# Properties of sheets that contain bismuth: mean nearest-neighbour distance, band gap and layer spacing

The table below gives the mean nearest-neighbour distance, band gap and layer spacing of 6 sheets that contain bismuth, all calculated with optB88-vdW in CP2K.

| crystal | mean nearest-neighbour distance (Å) | band gap (eV) | layer spacing (Å) |
|---|---|---|---|
| BiSbTeSe2 | 2.9658 | 0.59 | 9.9106 |
| BiSbTe2Se | 3.0746 | 0.51 | 10.2956 |
| PbBi2Te4 | 3.1992 | 0.66 | 14.4074 |
| BiSbBr6 | 2.8829 | 2.48 | 6.3515 |
| Bi4BrCl3O4 | 2.6217 | 2.41 | 7.7271 |
| GeBiSbTe4 | 3.0500 | 0.00 | 14.4011 |

A larger mean nearest-neighbour distance generally goes with a larger layer spacing in this table, with some exceptions. The tendency does not hold for BiSbTe2Se and GeBiSbTe4. With a mean nearest-neighbour distance of 3.0746 Å, BiSbTe2Se exceeds GeBiSbTe4 (3.0500 Å), while its layer spacing of 10.2956 Å is smaller than the 14.4011 Å of GeBiSbTe4. No crystal in the table exceeds the mean nearest-neighbour distance of PbBi2Te4, which is 3.1992 Å, and none falls below that of Bi4BrCl3O4, which is 2.6217 Å.